For each of 17 films that contain zirconium, the density of states near the Fermi level and work function were calculated using PBE as implemented in Quantum ESPRESSO, and the results are collected in the following table. Structural relaxation had been carried out with PBEsol before the present calculations.

```
crystal	crystal structure	film	DOS within 0.2 eV of the Fermi level (states/eV per atom)	work function (eV)
Zr2SiGe(100)	Pmn2_1	11.5 Å	0.45	3.5
ZrHfSi2(100)	Pmn2_1	7.5 Å	0.45	3.6
ZrNi(010)	–	15 Å, Zr at the surface	0.87	3.6
ZrTi2(10-10)	P6/mmm	4.0 Å	2.55	3.6
Zr3TaW2C6(11-20)	–	9 Å, Ta at the surface	0.49	3.7
Zr2HfNi3(010)	–	15 Å, Hf at the surface	0.83	3.9
ZrN(10-10)	NiAs type	8.2 Å	0.38	3.9
Zr3Hf2Ta5N5(100)	–	8 Å, Hf at the surface	0.82	3.9
Zr2TiNi3(010)	–	15 Å, Ti at the surface	1.01	4.0
ZrTaN2(10-10)	P-3m1	10.4 Å	0.47	4.0
MgZr3(111)	–	10 Å, Mg at the surface	1.25	4.0
ZrTiSi2(100)	Pmn2_1	3.7 Å	0.73	4.0
ZrNiSi2(100)	Pmn2_1	7.7 Å	0.34	4.0
MgZr6Sn(111)	–	10 Å, Sn at the surface	1.35	4.1
ZrPt(001)	–	8 Å, Pt at the surface	0.81	4.1
Zr2AlPt(001)	–	8 Å, Al at the surface	0.91	4.2
ZrSi(110)	–	10 Å, Si at the surface	0.39	4.3
```

We find no consistent trend linking the density of states near the Fermi level to the work function among the entries listed. The 3 crystals that contain titanium have a mean density of states near the Fermi level of 1.43 states/eV per atom, compared with 0.70 states/eV per atom for the remainder.